## The formation energy and Fermi velocity of crystals that contain silicon

For 8 crystals that contain silicon, we calculated the formation energy and Fermi velocity with PBE, using Quantum ESPRESSO 7.5, and gathered the results in the table.

\begin{tabular}{lrrr}
\hline
crystal & structure & formation energy (eV/atom) & mean Fermi velocity (×10⁵ m/s) \\
\hline
NiSi & zinc blende & 0.2483 & 8.3 \\
Al2Si & CdI2 type & 0.1486 & 13.7 \\
MgSiP2 & R-3m & -0.2227 & 5.6 \\
Ta2SiGe & Immm & -0.1350 & 6.6 \\
SiC & WC type & 1.0348 & 10.6 \\
TiIrSi2 & P4/mmm & -0.5270 & 4.2 \\
SiH2Se & P4/mmm & 0.2277 & 6.5 \\
SiSn & P2/c & 0.2919 & 9.3 \\
\hline
\end{tabular}

Look down the table and a trend appears: crystals whose Fermi velocity is higher usually have a formation energy that is higher. The trend does not hold for Al2Si and NiSi. With 13.7 ×10⁵ m/s against 8.3 ×10⁵ m/s, Al2Si is the one whose Fermi velocity is higher, but its formation energy is lower (0.1486 eV/atom against 0.2483 eV/atom).